Using AM05 in VASP 6.6.1, we calculated the band gaps of 8 crystals of space group I4/m, and the results are collected in the table below. Before any of these values were calculated, the structures were relaxed using PBEsol. The mean atomic mass in the table is not a calculated result, but follows directly from each formula.

```json
[
  {"crystal": "Ba2HfPbO6", "mean atomic mass (u)": 76, "band gap (eV)": 2.25},
  {"crystal": "Ba2CuWSe6", "mean atomic mass (u)": 100, "band gap (eV)": 0.00},
  {"crystal": "Ba2ZrPbO6", "mean atomic mass (u)": 67, "band gap (eV)": 2.20},
  {"crystal": "Ba2CuTeSe6", "mean atomic mass (u)": 94, "band gap (eV)": 0.00},
  {"crystal": "Sr2NbBiO6", "mean atomic mass (u)": 57, "band gap (eV)": 2.14},
  {"crystal": "ScCd4", "mean atomic mass (u)": 99, "band gap (eV)": 0.00},
  {"crystal": "Sc4InN5", "mean atomic mass (u)": 36, "band gap (eV)": 0.89},
  {"crystal": "Ba2CuMoSe6", "mean atomic mass (u)": 91, "band gap (eV)": 0.00}
]
```

The band gap and the mean atomic mass pull in opposite directions for most of these crystals, a larger band gap generally coming with a lower mean atomic mass. The trend is not without exceptions. The band gap of Ba2HfPbO6 is larger than that of Sc4InN5, 2.25 eV compared with 0.89 eV, but the mean atomic mass of Ba2HfPbO6 is higher: 76 u against 36 u. The 3 crystals that contain oxygen have a mean band gap of 2.20 eV, against 0.18 eV for the rest.

Whether all of these crystals can be made is a question that calculations of this sort leave open. Some have never existed outside a computer.